**Maximum zone-centre phonon frequency without LO shift, longitudinal speed of sound and shear modulus computed for crystals that contain tantalum**

For 7 crystals that contain tantalum we compute the maximum zone-centre phonon frequency without LO shift, longitudinal speed of sound and shear modulus with PET-OMAD-S, using UPET, and collect the results in the table below.

| crystal | structure | max. phonon at Γ, no LO shift (cm⁻¹) | longitudinal speed of sound (km/s) | shear modulus (GPa) |
|---|---|---|---|---|
| TaSi2 | I4/mmm | 334 | 5.866 | 105.3 |
| Ta2Co | I4/mcm | 289 | 4.409 | 70.2 |
| TaNbC2 | R-3m | 680 | 6.540 | 143.6 |
| ZrTiTa2N4 | Pmm2 | 690 | 6.597 | 154.0 |
| TiTaAlW | F-43m | 319 | 4.426 | 42.5 |
| Hf3Ti2TaN6 | C2/m | 618 | 6.386 | 148.6 |
| TaC | rock salt | 563 | 5.934 | 156.3 |

The maximum zone-centre phonon frequency without LO shift spans a range from 289 cm⁻¹ for Ta2Co to 690 cm⁻¹ for ZrTiTa2N4. Ordering the crystals by longitudinal speed of sound reproduces their order by maximum zone-centre phonon frequency without LO shift exactly. TaSi2 and TaC have nearly the same longitudinal speed of sound, 5.866 km/s and 5.934 km/s, yet their maximum zone-centre phonon frequency without LO shift differs clearly: 334 cm⁻¹ against 563 cm⁻¹.